Calculated volume per atom, density and formation energy for crystals that contain tantalum

Below you'll find volume per atom, density and formation energy of 8 crystals that contain tantalum, as calculated with PET-MAD-S 1.6 in UPET. Mean atomic masses are taken from the formulas rather than calculated.

\begin{tabular}{lrrrrr}
\hline
crystal & structure & volume per atom (Å³) & density (g/cm³) & mean atomic mass (u) & formation energy (eV/atom) \\
\hline
TaGe & P6\_3/mmc & 21.59 & 9.75 & 127 & 0.349 \\
TaC & R3m & 13.98 & 11.46 & 96 & -0.237 \\
TaWN & P3m1 & 12.78 & 16.41 & 126 & -0.436 \\
ZrTa2C3 & C2/m & 11.73 & 11.54 & 82 & -0.855 \\
Hf2Ta2WC5 & Imm2 & 11.38 & 14.05 & 96 & -0.719 \\
Hf2TaN3 & P-6m2 & 11.35 & 14.14 & 97 & -1.511 \\
TaNbCN & R3m & 11.14 & 11.18 & 75 & -0.980 \\
TaNb2N3 & I4/mmm & 10.86 & 10.41 & 68 & -1.135 \\
\hline
\end{tabular}

There is a tendency for formation energy and volume per atom to rise together: where the formation energy is higher, the volume per atom is usually larger too. Not every crystal follows the trend. For Hf2Ta2WC5 the formation energy is -0.719 eV/atom, higher than the -0.855 eV/atom of ZrTa2C3, and still its volume per atom (11.38 Å³) is smaller than that of ZrTa2C3 (11.73 Å³).